### Films with (110) faces: calculated net spin moment per atom, surface energy, ionisation energy and electron affinity

This memo covers 9 films with (110) faces. For each one the table gives the net spin moment per atom, surface energy, ionisation energy and electron affinity, calculated with PBEsol in the unnamed plane-wave code.

| crystal | crystal structure | film | net moment per atom (μB) | surface energy (J/m²) | ionisation energy (eV) | electron affinity (eV) |
|---|---|---|---|---|---|---|
| NiWO4(110) | P2/c | 10.6 Å | 0.333 | 0.8 | 7.155 | 6.86 |
| MoSnO4(110) | I4_1md | 4.7 Å | 0.000 | 0.2 | 6.688 | 3.86 |
| TaCrO4(110) | I4_1md | 9.3 Å | 0.500 | 1.3 | 5.963 | 5.16 |
| Ca2Ti2MnO8(110) | C2/m | 15.6 Å | 0.231 | 1.0 | 5.376 | 3.63 |
| V2Mn2O7(110) | C2/m | 15.0 Å | 0.909 | 0.6 | 5.170 | 5.08 |
| Mn2As2O7(110) | C2/m | 15.7 Å | 0.909 | 0.4 | 5.114 | 4.69 |
| Ba2FeBiO6(110) | Fm-3m | 5.8 Å | 0.300 | 0.6 | 5.011 | 4.16 |
| NiMoO4(110) | Cmcm | 14.1 Å | 0.332 | 2.1 | 4.527 | 4.50 |
| MgVO3(110) | Cmcm | 18.6 Å | 0.200 | 1.2 | 3.873 | 3.45 |

NiWO4(110) and NiMoO4(110) have nearly the same net spin moment per atom (0.333 μB and 0.332 μB) but clearly different electron affinities (6.86 eV and 4.50 eV). Net spin moment per atom and electron affinity broadly move together. Most crystals with a larger net spin moment per atom also have a larger electron affinity.

An example against the trend: Mn2As2O7(110) has a larger net spin moment per atom than NiWO4(110), 0.909 μB compared with 0.333 μB, and still a smaller electron affinity, 4.69 eV compared with 6.86 eV. I split the table into the 3 crystals that contain manganese and the remainder. The mean net spin moment per atom is 0.683 μB in the first group and 0.278 μB in the second.